Below are 8 crystals of three elements. For each one the table gives the Fermi velocity and density of states at the Fermi level, as calculated with PBEsol in VASP 6.6.1.

```
crystal  structure  mean Fermi velocity (×10⁵ m/s)  DOS at the Fermi level (states/eV per atom)
VAgSe2        R-3m                            1.54                                        1.057
ScBSb2        P3m1                            2.35                                        0.847
ScBAs2        P3m1                            2.57                                        0.651
TiPdGe2       Pmm2                            3.64                                        0.626
ZnFeO2      P4/mmm                            2.12                                        0.612
Ti2CN       P4/mmm                            6.09                                        0.307
Na2AgN      P4/mmm                            2.40                                        0.270
Zn2AgAu     P4/mmm                           14.11                                        0.232
```

The highest Fermi velocity in the table belongs to Zn2AgAu (14.11 ×10⁵ m/s). The lowest Fermi velocity belongs to VAgSe2 (1.54 ×10⁵ m/s). Crystals with a higher density of states at the Fermi level tend to have a lower Fermi velocity, though there are exceptions. Exceptions exist. Take ScBAs2: its density of states at the Fermi level, 0.651 states/eV per atom, is higher than that of ZnFeO2, 0.612 states/eV per atom. Yet its Fermi velocity, 2.57 ×10⁵ m/s, is higher than that of ZnFeO2, 2.12 ×10⁵ m/s.